This report covers 7 sheets that contain sulfur. Their effective hole mass, ionisation energy and electron affinity were obtained from PBE calculations carried out in GPAW 26.7.0 and are given in the following table. The geometries were not relaxed in the present calculations. They had been relaxed earlier with PBE+D3(BJ).

| crystal | form | hole mass (mₑ) | ionisation energy (eV) | electron affinity (eV) |
|---|---|---|---|---|
| Hf3Se2S4 | 2 layers | 0.2 | 5.882 | 5.21 |
| HfSeS | 2 layers | 0.2 | 5.698 | 5.05 |
| Sn3Se4S2 | 2 layers | 0.4 | 5.766 | 5.07 |
| MoS2 | 4 layers | 0.7 | 5.325 | 4.38 |
| WS2 | 2 layers | 0.9 | 5.276 | 3.92 |
| WSeS | 2 layers | 0.9 | 4.468 | 3.40 |
| Ga2SeS | 2 layers | 3.4 | 5.828 | 4.05 |

Where the electron affinity is larger, the effective hole mass is usually smaller. This does not hold for Ga2SeS and WSeS. The electron affinity is 4.05 eV for Ga2SeS and 3.40 eV for WSeS, while the effective hole mass is 3.4 mₑ and 0.9 mₑ, so the effective hole mass of Ga2SeS is larger.